Single layers that contain chlorine compared by ionisation energy, minimum direct gap and electron affinity

The table below lists the ionisation energy, minimum direct gap and electron affinity of 10 single layers that contain chlorine. I calculated all values with HSE06 in Quantum ESPRESSO. I used crystal structures that had already been relaxed with PBE.

```
crystal   ionisation energy (eV)  minimum direct gap (eV)  electron affinity (eV)
Hg2Br3Cl                     8.1                      4.0                   4.115
ZnCl2                        8.9                      5.9                   3.038
MgCdCl4                      8.9                      5.4                   3.493
CdCl2                        9.0                      5.0                   3.923
H3ClO                        8.9                      7.3                   1.747
MgHgCl4                      8.5                      3.7                   4.830
Mg2Br3Cl                     8.2                      6.0                   2.231
MgCl2                        9.2                      7.3                   1.928
CaMgCl4                      9.2                      6.9                   2.292
MgZnCl4                      8.9                      6.0                   3.050
```

As a rule of thumb, the electron affinity and the minimum direct gap pull in opposite directions here: where the electron affinity is larger, the minimum direct gap tends to be smaller. The tendency does not hold for CaMgCl4 compared with Mg2Br3Cl. Although the electron affinity of CaMgCl4 is larger (2.292 eV against 2.231 eV), its minimum direct gap, 6.9 eV, is larger than the 6.0 eV of Mg2Br3Cl.